## Results for crystals of space group Pmmm: lattice parameter a, lattice parameter b and band gap

We calculate lattice parameter a, lattice parameter b and band gap for 7 crystals of space group Pmmm with r2SCAN+D3(BJ), running the unnamed code, and list the results below.

| crystal | a (Å) | b (Å) | band gap (eV) |
|---|---|---|---|
| HfTi3Si4 | 3.66 | 4.269 | 0.00 |
| Ti3TaSi4 | 3.56 | 4.308 | 0.00 |
| Ti3NbSi4 | 3.55 | 4.293 | 0.00 |
| Ti3VSi4 | 3.51 | 4.150 | 0.00 |
| Y3Sc4InN8 | 3.31 | 6.581 | 0.64 |
| Y3Sc4GaN8 | 3.27 | 6.516 | 0.54 |
| Y3Sc4AlN8 | 3.26 | 6.512 | 0.48 |

HfTi3Si4 has the largest lattice parameter a in the table, at 3.66 Å, and Y3Sc4AlN8 the smallest, at 3.26 Å. The lattice parameter a and the band gap tend to move in opposite directions: a larger lattice parameter a usually comes with a smaller band gap. Compare Y3Sc4InN8 with Y3Sc4AlN8: the lattice parameter a of Y3Sc4InN8 is larger (3.31 Å against 3.26 Å), and still its band gap is larger, at 0.64 eV against 0.48 eV. The lattice parameter a climbs steadily down the group: Y3Sc4AlN8 3.26 Å, Y3Sc4GaN8 3.27 Å, Y3Sc4InN8 3.31 Å. Only one element differs between neighbours. For the 4 entries that contain titanium, the mean lattice parameter a comes to 3.57 Å. The other entries give 3.28 Å.